For 13 crystals of three elements, the longitudinal speed of sound, transverse speed of sound, elastic constant C12 and elastic constant C33 were calculated with PET-OMat-S using UPET. The results are collected in the following table.

```
crystal,longitudinal speed of sound (km/s),transverse speed of sound (km/s),C12 (GPa),C33 (GPa)
Sr2SbCl (P3m1),3.088,1.46,15.21,37.8
MnFe2Co (R-3m),4.946,3.24,15.49,350.0
AlBAs2 (P3m1),6.252,3.82,39.15,238.4
LaGa3Rh (I4mm),3.833,1.77,45.37,123.3
Al3CuIr (P3m1),5.658,3.20,93.30,284.1
ScCo3P2 (P6/mmm),6.866,3.73,96.83,380.4
Y2NiSi3 (P-6m2),5.647,3.04,98.42,123.1
AlFe6Si (R-3m),6.085,3.23,109.23,357.3
CoNiRu2 (P-6m2),5.999,3.27,157.43,422.2
TiNb4Ru5 (P4/mmm),5.587,2.51,168.40,288.9
CrMo3N4 (P-3m1),8.109,4.76,182.51,682.2
Zr3HfN4 (P4/mmm),6.863,3.85,200.91,496.3
NbMoN (P4/nmm),7.263,3.99,229.84,492.1
```

Among the entries, NbMoN has the highest elastic constant C12, at 229.84 GPa, and Sr2SbCl has the lowest elastic constant C12, at 15.21 GPa. In general, the elastic constant C33 is higher where the elastic constant C12 is higher. A counterexample is provided by Y2NiSi3 and MnFe2Co. The former has the higher elastic constant C12, 98.42 GPa as opposed to 15.49 GPa, but the lower elastic constant C33, 123.1 GPa as opposed to 350.0 GPa. Averaged over the 3 crystals that contain nitrogen, the elastic constant C12 is 204.42 GPa. The average for the other crystals is 83.88 GPa.